### Crystals of space group P-3m1: band gap on the k-point mesh and maximum atomic spin moment

For 16 crystals of space group P-3m1 we calculated band gap on the k-point mesh and maximum atomic spin moment with PBE+U, using VASP 6.6.1, and collected the results in the table. Gaps under 0.1 eV are given as zero.

```
crystal,gap on the k-point mesh (eV),max. spin moment of an atom (μB)
Sr3Nb2NiO9,2.8,1.79
TiCr2Ag6F18,0.0,2.87
ScV2InO8,3.1,0.00
Cs2LiCrF6,4.3,2.91
K4Na5Fe3F18,3.6,4.43
K2Ni2Bi2O7,2.0,2.05
Cs2Fe2Bi2O7,3.1,4.17
Ca3TiMn2O9,1.4,2.94
Ba2FeIrO6,0.0,4.20
Sr3TiCr2O9,0.6,2.84
TlNiSnO4,0.4,1.79
Cr2TlMo4O17,0.0,2.24
Ba2NiOsO6,0.0,1.82
Ba3CoRu2O9,0.3,2.75
GdNbV4,0.0,7.00
Ba3V2CdO9,1.7,0.00
```

Knowing the band gap on the k-point mesh of a crystal in this table tells little about its maximum atomic spin moment. A mean maximum atomic spin moment of 2.22 μB holds for the 12 crystals that contain oxygen, compared with 4.30 μB for the others.